## Calculated volume per atom, formation energy, density of states near the Fermi level and Fermi velocity for crystals of three elements

We calculated the volume per atom, formation energy, density of states near the Fermi level and Fermi velocity of 9 crystals of three elements. The method was LDA. The program was GPAW 26.7.0. The results are collected in the table below.

<table>
<tr><th>crystal</th><th>volume per atom (Å³)</th><th>formation energy (eV/atom)</th><th>DOS within 0.2 eV of the Fermi level (states/eV per atom)</th><th>mean Fermi velocity (×10⁵ m/s)</th></tr>
<tr><td>MnCrGa2 (Heusler)</td><td>12.432</td><td>0.0698</td><td>0.7</td><td>3.20</td></tr>
<tr><td>ZnSiAs2 (P3m1)</td><td>20.968</td><td>−0.0667</td><td>0.2</td><td>4.18</td></tr>
<tr><td>CoSiGe (half-Heusler)</td><td>13.230</td><td>−0.3831</td><td>0.4</td><td>6.65</td></tr>
<tr><td>NbAlCo2 (P4/mmm)</td><td>12.123</td><td>−0.4282</td><td>0.7</td><td>4.05</td></tr>
<tr><td>HfMoC (R3m)</td><td>13.591</td><td>−0.4375</td><td>0.6</td><td>3.40</td></tr>
<tr><td>Ti2AlRu (P4/mmm)</td><td>14.505</td><td>−0.5029</td><td>1.0</td><td>2.45</td></tr>
<tr><td>HfTiSi2 (P4/mmm)</td><td>17.032</td><td>−0.5142</td><td>0.3</td><td>3.33</td></tr>
<tr><td>NbBiCl (P3m1)</td><td>22.334</td><td>−0.6025</td><td>0.6</td><td>4.18</td></tr>
<tr><td>HfTaC2 (P4/mmm)</td><td>11.302</td><td>−0.8721</td><td>0.3</td><td>7.87</td></tr>
</table>

Which crystal has the largest volume per atom? The answer is NbBiCl, with 22.334 Å³. The smallest volume per atom is found for HfTaC2, with 11.302 Å³. Does the volume per atom depend on the density of states near the Fermi level here? The table gives no clear sign of it.